# Computed formation energy, density and volume per atom of crystals of space group C2 that contain carbon

Below are formation energy, density and volume per atom of 7 crystals of space group C2 that contain carbon. They come from HSE06 calculations run in the unnamed code. The mean atomic mass column is derived from the formula alone.

```
crystal,mean atomic mass (u),formation energy (eV/atom),density (g/cm³),volume per atom (Å³)
Hf6Ta2Si2GeC,131.1,-0.527,12.716,17.1
AuPd5C2,94.1,0.197,11.628,13.4
Pd5PtC2,93.9,0.087,11.901,13.1
CoPd5C2,76.9,0.221,10.318,12.4
NiPd5C2,76.9,0.103,10.201,12.5
Ni3Pd3C2,64.9,0.135,9.524,11.3
Ni5PdC2,53.0,0.137,8.652,10.2
```

Where the volume per atom is larger, the mean atomic mass is usually higher too. For the volume per atom, Ni5PdC2 marks the low end of the table and Hf6Ta2Si2GeC the high end.